Formation energies of crystals that contain niobium

The formation energies shown below were not measured but calculated, with LDA in VASP, for 13 crystals that contain niobium. We should keep in mind that the mean atomic mass is fixed by the formula and is therefore not a calculated result.

\begin{tabular}{lrrr}
\hline
crystal & structure & mean atomic mass (u) & formation energy (eV/atom) \\
\hline
LaScNb2O8 & C2 & 41.47 & -3.4759 \\
TaNb3O10 & Pm & 44.26 & -2.9607 \\
TiNbPb2O6 & Pmm2 & 65.12 & -2.5138 \\
TaNbAg2O6 & R-3 & 58.56 & -2.2370 \\
LuNbSe2O2 & P-4m2 & 76.30 & -1.5342 \\
TiNbCrN3 & P-3m1 & 39.13 & -1.3509 \\
Ta2Nb2AsP3 & C2 & 89.44 & -0.9687 \\
Nb2CN & Pmm2 & 52.96 & -0.8343 \\
Nb6C5N & C2/m & 52.62 & -0.7800 \\
TiNbPb2Se6 & P-3m1 & 102.90 & -0.5972 \\
TaNbC & P2/m & 95.29 & -0.5838 \\
NbAlRu2 & P4/mmm & 80.51 & -0.5695 \\
Ta3NbW2C6 & P-62m & 89.63 & -0.2260 \\
\hline
\end{tabular}

The formation energy and the mean atomic mass generally go up together here: where the formation energy is higher, the mean atomic mass is usually higher too. Not every pair follows the trend, however. Nb6C5N has a higher formation energy than LuNbSe2O2, with -0.7800 eV/atom compared with -1.5342 eV/atom, but its mean atomic mass of 52.62 u is lower than the 76.30 u of LuNbSe2O2. Reading down the column, we find that the formation energy is highest for Ta3NbW2C6, at -0.2260 eV/atom, and lowest for LaScNb2O8, at -3.4759 eV/atom. Averaged over the 5 crystals that contain oxygen, the formation energy is -2.5443 eV/atom. For all the other crystals, the average is -0.7388 eV/atom. A calculation of this kind does not reveal whether each crystal can be made in practice, and some of the crystals here exist only on paper.